Values of bulk modulus, longitudinal speed of sound, formation energy and effective electron mass are given for 8 crystals that contain nitrogen. All were calculated with PBEsol in GPAW 26.7.0.

```
crystal   structure  bulk modulus (GPa)  longitudinal speed of sound (km/s)  formation energy (eV/atom)  electron mass (mₑ)
ScN        P6_3/mmc                 172                               8.468                      -1.937                 0.3
YSc2InN4       P2/m                 192                               7.815                      -1.418                 0.3
AlNO4        P3_221                  77                               6.485                      -1.066                 0.5
AlNO4          P2_1                  47                               5.449                      -1.062                 0.6
Ca2ZnN2      I4/mmm                  88                               6.431                      -0.772                 1.2
MgGeN2        I-42d                 158                               7.740                      -0.647                 0.2
MgSnN2         R-3m                 171                               7.299                      -0.416                 0.2
Ge2PNO           Cc                  48                               4.890                      -0.404                 0.3
```

Where the longitudinal speed of sound is higher, the bulk modulus is mostly higher as well. The tendency does not hold in every case. Compare ScN and YSc2InN4: the former has the higher longitudinal speed of sound (8.468 km/s against 7.815 km/s), but its bulk modulus is lower (172 GPa against 192 GPa). For the 3 entries that contain oxygen, the mean longitudinal speed of sound is 5.608 km/s, compared with 7.551 km/s for all other entries.